Here I collect 11 films that contain aluminium together with their ionisation energy and mean nearest-neighbour distance. All values come from my own PBE calculations in GPAW.

| crystal | crystal structure | film | ionisation energy (eV) | mean nearest-neighbour distance (Å) |
|---|---|---|---|---|
| VAlO4(100) | I-4m2 | 7.4 Å | 8.0 | 1.7565 |
| AlPO4(001) | P2_1 | 9.0 Å | 7.8 | 1.5780 |
| AlInO3(001) | C2/m | 11.7 Å | 6.3 | 1.8522 |
| Al3BP4(010) | Cm | 7.4 Å | 5.6 | 2.1558 |
| AlAgO2(11-20) | R-3m | 8.7 Å | 5.2 | 1.9192 |
| AlIn2As2P(11-20) | P3m1 | 8.4 Å | 5.2 | 2.5142 |
| ScAl2P3(11-20) | P-6m2 | 3.6 Å | 5.2 | 2.4155 |
| GaAlAs2(11-20) | R3m | 10.1 Å | 5.1 | 2.4719 |
| AlCuTe2(110) | I-42d | 6.5 Å | 5.1 | 2.5838 |
| AlGa2SbAs2(100) | Imm2 | 4.2 Å | 5.0 | 2.4758 |
| CaAl2SiPb(11-20) | P3m1 | 4.3 Å | 4.3 | 2.6614 |

- As a rough rule, the larger the mean nearest-neighbour distance, the lower the ionisation energy, with some exceptions.
- Not every pair fits. For AlIn2As2P(11-20) and GaAlAs2(11-20) the mean nearest-neighbour distance is 2.5142 Å and 2.4719 Å, the ionisation energy 5.2 eV and 5.1 eV, so AlIn2As2P(11-20) has the higher ionisation energy in spite of its larger mean nearest-neighbour distance.
- Of the crystals in the table, 4 contain oxygen. Their mean ionisation energy is 6.8 eV, against 5.1 eV for the remaining ones.